# Change in volume per atom, distance to the site's neighbours and gap between filled and empty levels for a set of potassium-doped crystals that contain hydrogen

Calculated values of the change in volume per atom, distance to the site's neighbours and gap between filled and empty levels follow for 7 potassium-doped crystals that contain hydrogen. The method is PBEsol, and the program is VASP 6.6.1.

```
crystal   crystal structure                     defect  change in volume (%)  mean distance to neighbours (Å)  gap between filled and empty levels (eV)
CsHSO4               P2_1/c  K-doped, cell of 28 atoms                  −3.3                           3.2071                                       5.6
CsRbH2               P4/mmm  K-doped, cell of 32 atoms                  −1.6                           3.0814                                       2.1
CsH               rock salt  K-doped, cell of 54 atoms                  −1.1                           2.9642                                       2.1
Ba2H3NO6              P-62m  K-doped, cell of 24 atoms                  −0.6                           2.9149                                       0.0
CsRb3H4               Pm-3m  K-doped, cell of 32 atoms                  −2.5                           2.8534                                       2.4
RbMgH3     cubic perovskite  K-doped, cell of 40 atoms                  −0.8                           2.8459                                       2.1
SrH2                   Pnma  K-doped, cell of 24 atoms                  −1.1                           2.7737                                       0.0
```

A larger change in volume per atom generally goes with a smaller gap between filled and empty levels. K-doped RbMgH3 and K-doped SrH2 run against this tendency. K-doped RbMgH3 has the larger change in volume per atom, −0.8 % against −1.1 %, but its gap between filled and empty levels, 2.1 eV, is larger than the 0.0 eV of K-doped SrH2.